## Calculated minimum direct gap, volume per atom and effective electron mass for crystals that contain tin

Calculated values of minimum direct gap, volume per atom and effective electron mass are given for 9 crystals that contain tin. The calculations used PBE+D3 in CP2K. The mean atomic mass is not a calculated result but follows from the formula.

| crystal | structure | minimum direct gap (eV) | volume per atom (Å³) | electron mass (mₑ) | mean atomic mass (u) |
|---|---|---|---|---|---|
| ZnSn2O3 | P2_1/m | 1.01 | 17.73 | 0.5 | 58 |
| Sn3SeS5 | P3m1 | 1.03 | 23.89 | 0.4 | 66 |
| SnSiO4 | F-43m | 2.70 | 22.74 | 0.4 | 35 |
| Sn2Se3S | P-3m1 | 0.89 | 25.96 | 0.3 | 84 |
| CaSn2PbO6 | I-42m | 1.61 | 13.61 | 0.4 | 58 |
| SnCO4 | P2_1 | 1.72 | 11.70 | 0.5 | 32 |
| ZnSn3O4 | Amm2 | 2.01 | 18.11 | 0.4 | 61 |
| SrCa2SnF8 | P4mm | 3.83 | 16.00 | 1.2 | 37 |
| GeSnF8 | C2/m | 3.21 | 13.27 | 0.6 | 34 |

On the whole, the mean atomic mass falls as the minimum direct gap rises. Compare SrCa2SnF8 with SnCO4: the minimum direct gap is 3.83 eV against 1.72 eV, so larger for SrCa2SnF8, while the mean atomic mass of SrCa2SnF8 is higher, 37 u against 32 u. SrCa2SnF8 has the largest minimum direct gap (3.83 eV), while Sn2Se3S has the smallest minimum direct gap (0.89 eV).